Using MACE-MPA-0 within MACE 0.3.16, we calculated the minimum optical phonon frequency, elastic constant C33 and elastic constant C44 of 14 crystals that contain selenium. The results are collected in the table.

| crystal | min. optical phonon at Γ (cm⁻¹) | C33 (GPa) | C44 (GPa) |
|---|---|---|---|
| CaIn2Se4 (I-42m) | 53.35 | 26.88 | 4.7 |
| Nb2Se5 (I4/mmm) | -48.72 | 32.15 | 4.8 |
| Pb4Te2SeS (P3m1) | 13.35 | 40.87 | 7.6 |
| CdSnTeSe (R3m) | 56.27 | 53.48 | 13.4 |
| In2CuBiSe2 (I-4m2) | 33.30 | 54.16 | 21.7 |
| GeSb2Te2Se2 (R-3m) | 18.35 | 56.00 | 10.4 |
| Hg6TeSe4S (P3m1) | 16.04 | 65.17 | 11.6 |
| MgHgTeSe (P3m1) | 35.97 | 65.51 | 13.6 |
| CdPb6Se7 (R-3m) | 21.42 | 65.94 | 23.9 |
| MgSeO (R3) | 47.16 | 85.29 | 24.5 |
| Hg2SeS (R-3m) | -111.89 | 87.22 | 17.8 |
| Zn3Hg2Se4S (R3m) | 20.78 | 98.84 | 16.1 |
| Zn2Hg2SeS3 (R3m) | 24.61 | 106.91 | 17.2 |
| KLaHf2Se6 (P4/mmm) | -62.08 | 118.28 | 15.2 |

Of all entries, KLaHf2Se6 shows the highest elastic constant C33, 118.28 GPa, whereas the elastic constant C33 of CaIn2Se4, 26.88 GPa, is the lowest. A higher elastic constant C44 is, for the most part, accompanied by a higher elastic constant C33. This tendency is not without exceptions. Although CdPb6Se7 has the higher elastic constant C44 (23.9 GPa against 15.2 GPa for KLaHf2Se6), its elastic constant C33 of 65.94 GPa is lower than that of KLaHf2Se6, 118.28 GPa. Separating the 5 crystals that contain mercury from the rest gives mean elastic constant C33 values of 84.73 GPa and 59.23 GPa, respectively.

Where a phonon frequency in the table is negative, it should be read as imaginary, and the structure is accordingly not stable in this form.